Point defects in crystals that contain hafnium: maximum shift of a host atom and density of states near the Fermi level

Calculations with PBEsol in Quantum ESPRESSO gave the maximum shift of a host atom and density of states near the Fermi level of 7 point defects in crystals that contain hafnium. The table shows the results.

```
crystal   crystal structure                                                     defect  max. shift of a host atom (Å)  DOS within 0.4 eV of the Fermi level (states/eV per atom)
HfMoCN                 P3m1                          C-on-N antisite, cell of 36 atoms                           0.01                                                       0.37
Hf9W4S             P6_3/mmc  Hf-on-W antisite (next to 6 Hf and 6 W), cell of 28 atoms                           0.04                                                       0.83
Zr3HfC3N                R3m                  C vacancy (site 2 of 3), cell of 31 atoms                           0.07                                                       0.23
HfTiSi4                Amm2          Ti-on-Si antisite (site 3 of 4), cell of 30 atoms                           0.10                                                       0.38
HfAu2                I4/mmm                               Au vacancy, cell of 26 atoms                           0.11                                                       0.47
Hf4CN3                 Cmmm         Hf vacancy (next to 1 C and 5 N), cell of 31 atoms                           0.12                                                       0.21
HfSi                   Pnma                          Hf interstitial, cell of 33 atoms                           2.33                                                       0.39
```

The density of states near the Fermi level and the maximum shift of a host atom appear unrelated in this table. In this table, the maximum shift of a host atom of the Hf interstitial in HfSi is the largest, at 2.33 Å. That of the C-on-N antisite in HfMoCN is the smallest, at 0.01 Å.